The maximum atomic spin moment, density of states near the Fermi level and mean nearest-neighbour distance of 10 films that contain palladium are collected here. Each value is the result of a calculation with PBEsol in Quantum ESPRESSO.

| crystal | crystal structure | film | max. spin moment of an atom (μB) | DOS within 0.2 eV of the Fermi level (states/eV per atom) | mean nearest-neighbour distance (Å) |
|---|---|---|---|---|---|
| Co3Pd(100) | Imm2 | 6.4 Å | 2.018 | 1.3 | 2.3867 |
| Ni2Pd(11-20) | P-3m1 | 5.2 Å | 0.892 | 1.9 | 2.3987 |
| CoPd(10-10) | R-3m | 5.3 Å | 2.052 | 1.2 | 2.4521 |
| Fe3Pd(110) | Fm-3m | 6.2 Å | 2.987 | 1.0 | 2.4873 |
| SrFePdGe2(100) | I-4m2 | 6.4 Å | 2.031 | 0.6 | 2.5478 |
| NiPd3(001) | C2/c | 8.8 Å | 1.022 | 1.7 | 2.5880 |
| Fe2PdPt(110) | Pmmm | 8.7 Å | 3.066 | 0.9 | 2.5960 |
| VPd3(100) | I4/mmm | 5.7 Å | 1.550 | 1.1 | 2.6395 |
| CrPdSb2(10-10) | – | 7 Å, Sb at the surface | 3.009 | 0.5 | 2.6719 |
| MnPdTe2(10-10) | P-3m1 | 7.1 Å | 3.722 | 0.6 | 2.7223 |

The mean nearest-neighbour distance is largest for MnPdTe2(10-10), at 2.7223 Å, and smallest for Co3Pd(100), at 2.3867 Å. There is a broad trend in the table. A higher density of states near the Fermi level tends to go with a smaller mean nearest-neighbour distance, though not in every case. Not every crystal fits. VPd3(100) has the higher density of states near the Fermi level (1.1 states/eV per atom, against 0.6 states/eV per atom for SrFePdGe2(100)) but the larger mean nearest-neighbour distance (2.6395 Å, against 2.5478 Å).